# Poisson's ratio, formation energy and bulk modulus of crystals that contain molybdenum, computed values

Listed here are 13 crystals that contain molybdenum together with their Poisson's ratio, formation energy and bulk modulus, which were computed with MACE-MPA-0 using MACE 0.3.16. The mean atomic mass listed in the table is not a result of the calculations but follows directly from the chemical formula.

```
crystal     structure  Poisson's ratio  formation energy (eV/atom)  mean atomic mass (u)  bulk modulus (GPa)
WMo              Cmme             0.32                      -0.006                   140               341.2
ZrIr2MoSi2     Pmc2_1             0.31                      -0.851                   105               237.6
WMoSb2P2           Cm             0.30                      -0.064                    98               122.8
Ta2WMoC4         Pmm2             0.32                      -0.197                    86               368.7
NiPd2MoGe2      P-4m2             0.42                      -0.228                    85               146.7
Hf2Mo2CN3        P3m1             0.31                      -0.663                    75               263.2
NbAlMo           P3m1             0.37                      -0.178                    72               190.1
W2MoSi6          C2/m             0.23                      -0.414                    70               288.6
FeCu2Mo          Pmmm             0.40                       0.256                    70               184.9
WMo2N3         Cmc2_1             0.28                      -0.329                    70               431.4
HfNbMo2N4      P4/mmm             0.42                      -0.794                    65               322.9
Al2Fe3Mo3        R-3m             0.38                      -0.083                    64               183.8
Al2RhMo        P4/mmm             0.29                      -0.512                    63               155.1
```

Within this set, knowing the formation energy of a crystal says little about its bulk modulus. For the 3 crystals that contain nitrogen, the mean bulk modulus comes to 339.2 GPa, and for the others to 221.9 GPa.